**Crystals of space group Pm-3m: bulk modulus and shear modulus**

This table holds calculated values of the bulk modulus and shear modulus for 10 crystals of space group Pm-3m. The calculations were done in UPET at the PET-OMat-S level.

| crystal | bulk modulus (GPa) | shear modulus (GPa) |
|---|---|---|
| TiTa3B4 | 226.6 | 126.1 |
| Ti8Mn4Be3Os | 154.9 | 65.0 |
| CdNi3C | 184.4 | 61.2 |
| Fe4C | 200.5 | 47.2 |
| Mg3InC | 61.7 | 35.7 |
| Zn4TeSe3 | 52.2 | 28.1 |
| Sr4TeSe3 | 38.6 | 25.1 |
| Ca4Te3Se | 36.8 | 24.6 |
| Sn4TeS3 | 52.8 | 22.3 |
| Al4Sb3As | 69.3 | 10.5 |

- The shear modulus ranges from 10.5 GPa for Al4Sb3As up to 126.1 GPa for TiTa3B4.
- There is a general tendency for the shear modulus to be higher in crystals whose bulk modulus is higher.
- Compare Al4Sb3As with Zn4TeSe3. Although the bulk modulus of Al4Sb3As (69.3 GPa) is higher than that of Zn4TeSe3 (52.2 GPa), the shear modulus of Al4Sb3As (10.5 GPa) is lower than that of Zn4TeSe3 (28.1 GPa).
- If we separate out the 4 crystals that contain tellurium, their shear modulus averages 25.0 GPa. For the rest, the average is 57.6 GPa.